Films that contain carbon: electron affinity and mean nearest-neighbour distance

The values of electron affinity and mean nearest-neighbour distance in the table come from PBE calculations in CP2K on 9 films that contain carbon.

| crystal | crystal structure | film | electron affinity (eV) | mean nearest-neighbour distance (Å) |
|---|---|---|---|---|
| Si4GeC(110) | P-1 | 13.8 Å | 4.67 | 2.0221 |
| SnGeSiC(11-20) | P3m1 | 7.4 Å | 4.53 | 2.0635 |
| HfC(110) | zinc blende | 14.3 Å | 2.93 | 2.1375 |
| CO2(0001) | P3_121 | 6.1 Å | 4.22 | 1.3273 |
| KYC4(010) | C2/m | 9.7 Å | 2.94 | 1.7490 |
| Si3Ge2C(11-20) | P3m1 | 3.6 Å | 4.19 | 2.0934 |
| Si2GeC(11-20) | P3m1 | 3.5 Å | 4.43 | 1.9342 |
| SiGe2C(11-20) | P3m1 | 3.6 Å | 4.52 | 1.9944 |
| Al2CO(11-20) | R3m | 9.7 Å | 4.52 | 1.8826 |

Of all entries, Si4GeC(110) has the largest electron affinity, at 4.67 eV, and HfC(110) has the smallest, at 2.93 eV. We find no clear link between the electron affinity and the mean nearest-neighbour distance in this set.